### Values of extinction coefficient at 589 nm and reflectance at 589 nm obtained for crystals that contain tin

The following table contains the extinction coefficient at 589 nm and reflectance at 589 nm of 15 crystals that contain tin. These values were obtained by calculation with r2SCAN (shifted to the HSE06 gap), run in VASP.

| crystal | structure | extinction coefficient at 589 nm | reflectance at 589 nm (%) |
|---|---|---|---|
| ZnIn2SnSb4 | I-42m | 1.5 | 42.18 |
| Ca12SiSn3O4 | Im-3m | 1.5 | 33.32 |
| Ca6SiSnO2 | P4/mmm | 1.4 | 33.05 |
| Ca12Si3SnO4 | Im-3m | 1.4 | 32.54 |
| CdSnP2 | P-4m2 | 0.7 | 30.86 |
| Ag2HgSnSe2S2 | C2 | 0.6 | 26.93 |
| ZnBeSn2As4 | I-42m | 0.5 | 37.15 |
| Mg2Ag4GeSnSe8 | C2 | 0.3 | 24.27 |
| MgAg2SnSe4 | I-4 | 0.3 | 23.97 |
| TiSnBr6 | Fm-3m | 0.0 | 21.65 |
| TiSnCl6 | Fm-3m | 0.0 | 15.03 |
| Si3Sn3N8 | Pm | 0.0 | 13.50 |
| BaSnO3 | cubic perovskite | 0.0 | 11.49 |
| ScTaSn2O6 | Fm-3m | 0.0 | 21.05 |
| ZrSnPb2O6 | P4/mmm | 0.0 | 16.97 |

Crystals with a higher extinction coefficient at 589 nm tended to have a higher reflectance at 589 nm as well. This tendency did not hold for Ca12Si3SnO4 and ZnBeSn2As4. Although Ca12Si3SnO4 had the higher extinction coefficient at 589 nm (1.4 against 0.5), its reflectance at 589 nm of 32.54 % was lower than the 37.15 % of ZnBeSn2As4. Splitting the table gave a mean reflectance at 589 nm of 32.97 % for the 3 crystals that contain calcium and of 23.75 % for the others. The highest reflectance at 589 nm in the table was that of ZnIn2SnSb4 (42.18 %), and the lowest was that of BaSnO3 (11.49 %).